Crystals that contain molybdenum: formation energy and minimum direct gap

Listed below are the formation energy and minimum direct gap of 13 crystals that contain molybdenum, as calculated in Quantum ESPRESSO with PBE.

| crystal | formation energy (eV/atom) | minimum direct gap (eV) |
|---|---|---|
| CsYWMoO8 (P3m1) | -2.52 | 4.212 |
| Ba2WMoO8 (I-4) | -2.62 | 4.179 |
| CsScWMoO8 (P3m1) | -2.49 | 3.832 |
| Li2TiMoO6 (R3) | -2.39 | 2.785 |
| Ca2MgMoO6 (I4/m) | -2.62 | 2.396 |
| Sr2CaMoO6 (Fm-3m) | -2.63 | 2.129 |
| AlAgMo2O8 (P2) | -1.84 | 1.104 |
| MoPbH2O6 (R-3) | -1.03 | 1.088 |
| WMoO6 (Pmm2) | -2.02 | 0.720 |
| WMoO6 (P4/n) | -2.03 | 0.555 |
| W3MoO12 (Pmmm) | -2.05 | 0.434 |
| Cr2MoSi6 (C222) | -0.36 | 0.421 |
| WMoO6 (P4/mmm) | -1.98 | 0.265 |

Among these crystals, the minimum direct gap is largest for CsYWMoO8 (4.212 eV) and smallest for WMoO6 (P4/mmm) (0.265 eV). Crystals with a larger minimum direct gap tend to have a lower formation energy, although the relation is not strict.

AlAgMo2O8 departs from this tendency: its minimum direct gap is larger than that of W3MoO12 (1.104 eV against 0.434 eV), yet its formation energy is higher (-1.84 eV/atom against -2.05 eV/atom). Another case of this kind concerns CsYWMoO8 and Sr2CaMoO6. Of the two, CsYWMoO8 has the larger minimum direct gap, 4.212 eV as opposed to 2.129 eV, whereas its formation energy is higher: -2.52 eV/atom against -2.63 eV/atom for Sr2CaMoO6.